## Computed distance to the site's neighbours, change in volume per atom and substitution energy for zinc-doped crystals

So we have 7 zinc-doped crystals. For each, the table shows the distance to the site's neighbours, change in volume per atom and substitution energy, calculated with PET-OMat-S. The code was UPET 0.3.1.

| crystal | crystal structure | defect | mean distance to neighbours (Å) | change in volume (%) | substitution energy (eV) |
|---|---|---|---|---|---|
| AlN | rock salt | Zn-doped, cell of 32 atoms | 2.1351 | 2.6 | 4.12 |
| SiB3 | Imma | Zn-doped, cell of 64 atoms | 2.1019 | 1.7 | 3.39 |
| Ni3Si | Cu3Au type | Zn-doped, cell of 32 atoms | 2.5192 | 0.7 | 1.23 |
| VMn2Al | Heusler | Zn-doped, cell of 32 atoms | 2.5241 | 0.2 | 1.16 |
| Ga3As2P | P3m1 | Zn-doped, cell of 24 atoms | 2.4235 | -0.4 | 0.52 |
| Ga2InAs3 | Cmc2_1 | Zn-doped, cell of 24 atoms | 2.4819 | -0.5 | 0.41 |
| GaIn4Sb5 | R3m | Zn-doped, cell of 30 atoms | 2.6826 | -1.8 | 0.29 |

The distance to the site's neighbours runs from 2.1019 Å for Zn-doped SiB3 up to 2.6826 Å for Zn-doped GaIn4Sb5. Put the substitution energy next to the distance to the site's neighbours. Mostly, when one goes up, the other goes down.

But look at Zn-doped Ni3Si and Zn-doped Ga3As2P. Zn-doped Ni3Si has the higher substitution energy, 1.23 eV against 0.52 eV. Yet its distance to the site's neighbours is larger: 2.5192 Å against 2.4235 Å. Split the table. The 3 crystals that contain gallium have a mean distance to the site's neighbours of 2.5293 Å. The others have 2.3201 Å. These are neutral defects. Any atom added or removed comes from or goes to the pure element.